## Films with (010) faces: surface energy and mean nearest-neighbour distance

Here are 19 films with (010) faces with their surface energy and mean nearest-neighbour distance. Every value comes from a PBEsol calculation in Quantum ESPRESSO.

```
crystal           crystal structure    film  surface energy (J/m²)  mean nearest-neighbour distance (Å)
K3Na2Cl5(010)                  Immm  12.1 Å                   0.12                               2.9275
MgZn2Cd2Te5(010)               Imm2   6.7 Å                   0.33                               2.6772
ZnCd2SeS2(010)                 Imm2  18.2 Å                   0.44                               2.3996
CrPbO4(010)                    Cmmm   6.7 Å                   0.48                               1.9468
BaSr4O5(010)                   Immm   7.8 Å                   0.51                               2.5291
Ga3InAs2P2(010)                  Cm   4.0 Å                   0.58                               2.3536
In2Cu(010)                     C2/m   6.9 Å                   0.61                               2.5683
Ta2O5(010)                     Pmmn  13.0 Å                   0.75                               1.9294
YTaO4(010)                   P2_1/c   9.9 Å                   1.05                               1.9541
SiGeO4(010)                    Cmmm  12.3 Å                   1.10                               1.7966
Sc2InN3(010)                   Immm   9.1 Å                   1.12                               2.2100
Sc2HfGeO7(010)                   Cm   4.4 Å                   1.29                               1.8683
HfTa2V2C5(010)                 Immm   8.8 Å                   1.57                               2.0837
Cu5Pt(010)                     Cmmm   5.4 Å                   1.88                               2.5499
ScTaPt2(010)                   Amm2   7.3 Å                   1.97                               2.6459
GaPN2O(010)                      Cm  17.6 Å                   2.15                               1.6446
Ni2SiGe(010)                 Pmc2_1  11.3 Å                   2.26                               2.2793
HfTiSi2(010)                 Pmc2_1  10.2 Å                   2.61                               2.4950
W3MoSi8(010)                   Immm   7.8 Å                   2.71                               2.5362
```

There is no clear pattern between mean nearest-neighbour distance and surface energy across these crystals. For the 4 crystals that contain silicon, the mean surface energy comes to 2.17 J/m². The others average 0.99 J/m². Looking at surface energy, the range runs from 0.12 J/m² for K3Na2Cl5(010) up to 2.71 J/m² for W3MoSi8(010). Same mean nearest-neighbour distance roughly, 2.5683 Å for In2Cu(010) and 2.5362 Å for W3MoSi8(010), but a clear gap in surface energy, 0.61 J/m² against 2.71 J/m².